The following table holds results for 10 crystals that contain gadolinium, namely their mean nearest-neighbour distance and formation energy. These were computed with PET-OMat-S in UPET 0.3.1.

| crystal | mean nearest-neighbour distance (Å) | formation energy (eV/atom) |
|---|---|---|
| GdYAs2 (R-3m) | 2.93 | -1.55 |
| LaGdPt4 (F-43m) | 2.91 | -1.09 |
| GdPtBi (half-Heusler) | 2.94 | -0.99 |
| LaGdPd4 (F-43m) | 2.91 | -0.80 |
| GdMg2Pt9 (R-3m) | 2.76 | -0.63 |
| GdCdHgPt (F-43m) | 3.05 | -0.56 |
| LaGdNi4 (F-43m) | 2.71 | -0.35 |
| GdGa8Ru4 (I4/mmm) | 2.65 | -0.34 |
| GdNi5 (P6/mmm) | 2.49 | -0.30 |
| Gd3AlB (Pm-3m) | 2.73 | -0.13 |

The formation energy mostly runs against the mean nearest-neighbour distance, so that a larger mean nearest-neighbour distance tends to come with a lower formation energy. This does not hold for GdCdHgPt and LaGdPt4. Although GdCdHgPt has the larger mean nearest-neighbour distance of the two (3.05 Å against 2.91 Å), its formation energy is higher, at -0.56 eV/atom against -1.09 eV/atom. Likewise, Gd3AlB has a larger mean nearest-neighbour distance than GdGa8Ru4 (2.73 Å and 2.65 Å), while its formation energy is higher than that of GdGa8Ru4 (-0.13 eV/atom and -0.34 eV/atom).